# Calculated gap between filled and empty levels and outward shift of the neighbours of point defects in crystals that contain lutetium

The table covers 13 point defects in crystals that contain lutetium. Its columns give the gap between filled and empty levels and outward shift of the neighbours. Every value comes from a calculation with PBE in the unnamed code.

| crystal | crystal structure | defect | gap between filled and empty levels (eV) | mean outward shift of neighbours (Å) |
|---|---|---|---|---|
| LuGaIn2O6 | R3 | Ga vacancy, cell of 39 atoms | 0.00 | 0.261 |
| LuScTa2O8 | C2 | O vacancy (site 2 of 4), cell of 23 atoms | 1.11 | -0.016 |
| NaLuSeS | I4_1md | S-on-Se antisite, cell of 32 atoms | 2.01 | -0.049 |
| LuVO4 | I4_1/amd | V vacancy, cell of 35 atoms | 0.00 | 0.093 |
| LuYSe2F2 | R-3m | Lu vacancy, cell of 23 atoms | 0.00 | 0.050 |
| La2Lu2Y2O9 | P3m1 | Lu-on-La antisite (site 2 of 2), cell of 45 atoms | 3.78 | -0.124 |
| Lu2TaNbO8 | P2 | O vacancy (site 4 of 4), cell of 23 atoms | 0.75 | -0.148 |
| RbLuSO | R3m | Lu vacancy, cell of 27 atoms | 0.00 | 0.590 |
| LuHS | P4/nmm | S vacancy, cell of 23 atoms | 0.00 | -0.006 |
| LuYAl2O6 | Imm2 | Lu vacancy, cell of 39 atoms | 0.00 | 0.177 |
| Lu4NbAlO10 | Cc | O vacancy (site 5 of 10), cell of 31 atoms | 1.29 | 0.093 |
| LuAl2GaO6 | R3 | Al-on-Ga antisite, cell of 40 atoms | 4.06 | -0.062 |
| LuScSi2O7 | C2 | Si vacancy, cell of 32 atoms | 0.13 | 0.264 |

Where the outward shift of the neighbours is larger, the gap between filled and empty levels is mostly smaller. Check the Si vacancy in LuScSi2O7 and the V vacancy in LuVO4 for yourself. The Si vacancy in LuScSi2O7 has the larger outward shift of the neighbours (0.264 Å, against 0.093 Å for the V vacancy in LuVO4), yet its gap between filled and empty levels (0.13 eV) is larger than that of the V vacancy in LuVO4 (0.00 eV).